Each row of the table is one of 15 crystals of space group Amm2 that contain cobalt. The columns hold Young's modulus, maximum zone-centre phonon frequency without LO shift and mean nearest-neighbour distance. These were obtained from calculations with PET-OMat-S in UPET.

| crystal | Young's modulus (GPa) | max. phonon at Γ, no LO shift (cm⁻¹) | mean nearest-neighbour distance (Å) |
|---|---|---|---|
| TaCo4Ir2W | 365.17 | 266 | 2.579 |
| Co4Ru2WMo | 337.07 | 267 | 2.556 |
| CoNi2B3 | 302.45 | 750 | 1.946 |
| TiTaNbCo9 | 279.78 | 264 | 2.536 |
| Co3Ni5B4 | 276.73 | 540 | 2.087 |
| MnFeCoNi9 | 234.70 | 284 | 2.476 |
| Fe2CoNi8Pt | 230.92 | 272 | 2.471 |
| Co3Pd2RuSi3 | 205.39 | 405 | 2.333 |
| Mn3CoNi2P3 | 198.06 | 402 | 2.255 |
| Co7Cu3 | 191.88 | 279 | 2.473 |
| Ti2AlCo2Ir | 189.56 | 371 | 2.559 |
| Fe6CoPd | 188.17 | 295 | 2.480 |
| Fe3CoAuPd | 168.91 | 244 | 2.558 |
| CoNi2Cu3P3 | 99.29 | 374 | 2.285 |
| Zr2CoAg | 68.60 | 197 | 2.650 |

The mean nearest-neighbour distance and the maximum zone-centre phonon frequency without LO shift mostly move in opposite directions. Where the mean nearest-neighbour distance is larger, the maximum zone-centre phonon frequency without LO shift is usually lower. Compare Ti2AlCo2Ir with Fe2CoNi8Pt. The mean nearest-neighbour distance is 2.559 Å for Ti2AlCo2Ir and 2.471 Å for Fe2CoNi8Pt, so it is larger for Ti2AlCo2Ir. The maximum zone-centre phonon frequency without LO shift is 371 cm⁻¹ for Ti2AlCo2Ir and 272 cm⁻¹ for Fe2CoNi8Pt, which is higher for Ti2AlCo2Ir.